## Band gap and effective electron mass of crystals of three elements from calculation

Calculations with r2SCAN+rVV10 in VASP supply the band gap and effective electron mass of the 8 crystals of three elements gathered in the following table. The crystal structures had been relaxed with HSE06 before these calculations. The mean atomic mass in the table is not a result of the calculations but follows from the formula.

```
crystal	structure	band gap (eV)	mean atomic mass (u)	electron mass (mₑ)
MgAs3P	Pc	0.34	56	0.331
MgAs2P2	P2_1/c	0.38	47	0.372
Mg2AsP7	P1	0.63	34	0.414
CaAl2Te4	P-42m	1.55	86	0.227
Sr3PbO4	Pm-3m	1.82	67	0.341
Al2CdTe4	P-42m	1.87	97	0.219
BaSr3O4	Pm-3m	2.84	58	0.506
Sr3CaO4	Pm-3m	3.74	46	0.524
```

- A larger effective electron mass is, for the most part, accompanied by a lower mean atomic mass.
- Against this tendency, BaSr3O4 has a larger effective electron mass than MgAs2P2 (0.506 mₑ against 0.372 mₑ) but a higher mean atomic mass (58 u against 47 u).
- For the 3 crystals that contain oxygen, the effective electron mass averages 0.457 mₑ, whereas the other crystals average 0.313 mₑ.
- Of the crystals listed, Sr3CaO4 has the largest effective electron mass, 0.524 mₑ, and Al2CdTe4 the smallest, 0.219 mₑ.